For each of 8 crystals that contain nitrogen, the formation energy, elastic constant C33 and bulk modulus were calculated with PET-OMAD-S, using UPET 0.3.1, and are entered in the table.

| crystal | structure | formation energy (eV/atom) | C33 (GPa) | bulk modulus (GPa) |
|---|---|---|---|---|
| Al5GaN6 | P4/mmm | -1.182 | 414 | 255 |
| Ta2V2CN3 | P-6m2 | -1.000 | 475 | 314 |
| Ta2WN3 | P-6 | -0.969 | 639 | 320 |
| ZnSiN2 | P3m1 | -0.623 | 387 | 182 |
| Al5InP3N3 | P3m1 | -0.527 | 234 | 108 |
| W3Mo5N8 | P-6m2 | -0.515 | 664 | 354 |
| AlIn5N6 | P3m1 | -0.201 | 248 | 141 |
| NaSnN | P6_3mc | -0.171 | 96 | 56 |

Listing by bulk modulus or by elastic constant C33 gives the same sequence throughout the table.